We calculated the minimum direct gaps of 11 crystals that contain gallium with revTPSS, using VASP, and collect the results in the table below. All calculations were performed on structures that had previously been relaxed with PBEsol. The mean atomic mass is determined by the composition and is therefore not an outcome of the calculations.

```
crystal     structure  mean atomic mass (u)  minimum direct gap (eV)
Ga3In2As5       I-4m2                  81.3                    0.161
YSc2Ga2N5        I4mm                  38.8                    0.206
Ga3SbAs2         Imm2                  80.1                    0.271
AlGa2SbAs2       Imm2                  73.0                    0.610
Ga2InN3        Cmc2_1                  49.4                    0.899
Y2ScGaN4          R3m                  43.6                    1.350
GaIn3O6            R3                  51.0                    1.509
Ga3AlN4          R-3m                  36.5                    1.807
GaInO3            R3c                  46.5                    1.833
Sc2GaInO6          R3                  37.0                    3.502
GaHO2            Pnma                  25.7                    3.751
```

Of all entries, the minimum direct gap is largest for GaHO2, at 3.751 eV, and smallest for Ga3In2As5, at 0.161 eV. The minimum direct gap and the mean atomic mass are inversely correlated: where the minimum direct gap is larger, the mean atomic mass is usually lower.

Comparing GaIn3O6 and YSc2Ga2N5 shows a deviation from this behaviour, since GaIn3O6 combines a larger minimum direct gap (1.509 eV against 0.206 eV) with a mean atomic mass that is higher (51.0 u against 38.8 u). The mean minimum direct gap is 2.649 eV among the 4 crystals that contain oxygen and 0.758 eV among the remaining ones.